# Calculated volume per atom, formation energy and density of crystals of three elements

Calculated values of volume per atom, formation energy and density are given below for 8 crystals of three elements. All were obtained with vdW-DF-C09 in SIESTA 5.4.2.

```
crystal    structure  volume per atom (Å³)  formation energy (eV/atom)  density (g/cm³)
InCuPb2       P4/mmm                  24.3                       0.278            10.11
Ni3Pt3Sn2      P-4m2                  14.6                      -0.289            14.17
GaHgSe2         R-3m                  21.8                      -0.403             8.14
ZrCo2Sn      Heusler                  15.0                      -0.413             9.04
TiAlNi6         Pmm2                  11.2                      -0.437             7.90
Ge4PbS5       I4/mmm                  21.4                      -0.553             5.10
Al2In3N5          Cm                  13.5                      -0.741             5.76
WMoO4          P-6m2                  11.3                      -2.186             8.43
```

The highest density in the table is found for Ni3Pt3Sn2 (14.17 g/cm³), the lowest for Ge4PbS5 (5.10 g/cm³). Crystals with a higher density tend to have a higher formation energy as well, though not without exceptions. One departure from this is found for WMoO4 compared with TiAlNi6. The density is higher for WMoO4 (8.43 g/cm³ against 7.90 g/cm³), but the formation energy is lower (-2.186 eV/atom against -0.437 eV/atom).